Crystals of three elements: calculated band gaps

Using GPAW at the SCAN level, we calculated the band gaps of 11 crystals of three elements. The results are tabulated below. The crystal structures were relaxed beforehand with PBE+D3(BJ). The calculations do not produce the mean atomic mass, which is determined by the formula of each crystal.

```
crystal          band gap (eV)  mean atomic mass (u)
Sb2Te2Se (R-3m)           0.00                115.54
ZrHfS4 (P2/m)             1.00                 66.33
W4TeSe7 (P3m1)            0.81                117.98
NbBiTe4 (P-6m2)           0.00                135.38
HfPtS4 (P2/m)             0.90                 83.64
MoPI (P-6m2)              0.00                 84.61
TaBiTe4 (P-6m2)           0.00                150.05
HfTiS4 (P2/m)             0.34                 59.10
LiAsO2 (P4mm)             1.38                 28.46
Ta2SeS3 (P3m1)            0.00                 89.51
Al2TeSe (R3m)             1.12                 65.13
```

As a rule, though not in every case, the band gap is smaller where the mean atomic mass is higher. Compare W4TeSe7 with MoPI: the former has the higher mean atomic mass, at 117.98 u against 84.61 u, but its band gap of 0.81 eV is larger than the 0.00 eV of MoPI.

A second departure from the trend is found for ZrHfS4 and HfTiS4. Although the mean atomic mass of ZrHfS4 is higher (66.33 u compared with 59.10 u), its band gap is larger, at 1.00 eV against 0.34 eV for HfTiS4. A near-identical mean atomic mass, 83.64 u for HfPtS4 and 84.61 u for MoPI, does not bring a similar band gap. The values are 0.90 eV and 0.00 eV.